The values in this table come from PBE calculations in VASP 6.6.1 and cover the minimum direct gap and mean nearest-neighbour distance of 20 films with (001) faces.

| crystal | crystal structure | film | minimum direct gap (eV) | mean nearest-neighbour distance (Å) |
|---|---|---|---|---|
| MgSiO3(001) | – | 7 Å, O at the surface | 3.24 | 1.822 |
| MgF2(001) | rutile | 4.6 Å | 5.61 | 1.908 |
| RbF(001) | rock salt | 11.5 Å | 4.84 | 2.829 |
| ZnO(001) | rock salt | 10.8 Å | 1.93 | 2.156 |
| ZrTiO4(001) | – | 8 Å, O at the surface | 2.45 | 1.933 |
| TiO2(001) | Pnma | 13.6 Å | 2.64 | 1.855 |
| Hg2As3I(001) | C2/c | 4.2 Å | 1.44 | 2.605 |
| SrZrO3(001) | Pnma | 11.7 Å | 3.77 | 2.132 |
| Si5S2O8(001) | – | 9 Å, S at the surface | 2.95 | 1.667 |
| HfO2(001) | rutile | 11.3 Å | 3.51 | 2.017 |
| CdSnO3(001) | Pnma | 8.3 Å | 0.66 | 2.117 |
| ScTaO4(001) | P2/c | 5.2 Å | 2.95 | 1.908 |
| KI(001) | – | 11 Å, K at the surface | 3.91 | 3.560 |
| WPbO4(001) | I4_1/a | 9.2 Å | 3.32 | 1.937 |
| NaMgAs(001) | P4/nmm | 7.2 Å | 1.04 | 2.902 |
| Ge3SeO5(001) | – | 11 Å, Se at the surface | 1.25 | 1.813 |
| Mg4ZnO5(001) | Immm | 15.1 Å | 1.77 | 2.079 |
| SnTe(001) | rock salt | 9.6 Å | 0.37 | 3.101 |
| CaWO4(001) | I4_1/a | 8.6 Å | 3.96 | 1.906 |
| SnSe2(001) | Fd-3m | 8.3 Å | 0.36 | 2.684 |

Sorting by mean nearest-neighbour distance leaves the minimum direct gap without a recognizable pattern. The minimum direct gap ranges from 0.36 eV for SnSe2(001) to 5.61 eV for MgF2(001). The 3 crystals that contain tin have a mean minimum direct gap of 0.46 eV, the others a mean of 2.98 eV. A close match in mean nearest-neighbour distance (2.132 Å for SrZrO3(001), 2.117 Å for CdSnO3(001)) comes with a clear difference in minimum direct gap (3.77 eV for SrZrO3(001), 0.66 eV for CdSnO3(001)).